Shear modulus, minimum direct gap and density of crystals with the antifluorite structure

The data set covers 8 crystals with the antifluorite structure. For each of them it gives the shear modulus, minimum direct gap and density, calculated with PBE using GPAW.

```
crystal  shear modulus (GPa)  minimum direct gap (eV)  density (g/cm³)
Ca2Si                   24.8                      0.6             1.95
Ca2Ge                   23.7                      0.6             2.70
Mg2Ge                   41.6                      1.0             3.04
Mg2Si                   45.9                      1.9             1.98
Na2Se                   15.0                      2.0             2.59
Rb2Te                    5.5                      2.1             3.13
K2Se                     8.6                      2.2             2.27
K2S                      9.8                      2.5             1.76
```

The highest shear modulus in the table belongs to Mg2Si, at 45.9 GPa, and the lowest to Rb2Te, at 5.5 GPa. As a tendency, shear modulus drops as minimum direct gap grows. Entries with a larger minimum direct gap generally show a lower shear modulus. One exception is Mg2Si: its minimum direct gap is larger than that of Ca2Ge (1.9 eV against 0.6 eV), yet its shear modulus is higher, at 45.9 GPa against 23.7 GPa.